**Films with (11-20) faces that contain arsenic and their calculated band gap, ionisation energy and mean nearest-neighbour distance**

The table below collects the band gap, ionisation energy and mean nearest-neighbour distance of 9 films with (11-20) faces that contain arsenic, all of which were calculated at the PBEsol level with VASP 6.6.1.

| crystal | crystal structure | film | band gap (eV) | ionisation energy (eV) | mean nearest-neighbour distance (Å) |
|---|---|---|---|---|---|
| GaInAsN(11-20) | P3m1 | 7.5 Å | 0.6 | 5.10 | 2.07 |
| Ga4AsPN2(11-20) | – | 7 Å, P at the surface | 0.6 | 5.11 | 2.02 |
| Al3In2SbAs4(11-20) | R3m | 8.4 Å | 1.0 | 5.13 | 2.50 |
| Ga2AsP(11-20) | R3m | 5.9 Å | 0.2 | 5.18 | 2.37 |
| AlGa2SbAs2(11-20) | P3m1 | 4.1 Å | 1.5 | 5.23 | 2.44 |
| In2AsN(11-20) | R3m | 3.9 Å | 1.3 | 5.25 | 2.20 |
| ZnCdAsI(11-20) | R3m | 6.6 Å | 1.6 | 5.34 | 2.49 |
| Al4AsP3(11-20) | R3m | 7.8 Å | 1.2 | 5.65 | 2.35 |
| Al4InAs3P2(11-20) | R3m | 4.0 Å | 1.9 | 5.69 | 2.37 |

The data suggest that the ionisation energy is generally higher in crystals whose band gap is larger. One pair that goes against it is AlGa2SbAs2(11-20) and Al4AsP3(11-20). Although AlGa2SbAs2(11-20) has the larger band gap, 1.5 eV compared with 1.2 eV, its ionisation energy of 5.23 eV is lower than the 5.65 eV of Al4AsP3(11-20).

Those 4 crystals in the table that contain gallium show a mean ionisation energy of 5.16 eV, the rest one of 5.41 eV. Of the crystals in the table, Al4InAs3P2(11-20) has the highest ionisation energy, at 5.69 eV, while GaInAsN(11-20) has the lowest, at 5.10 eV.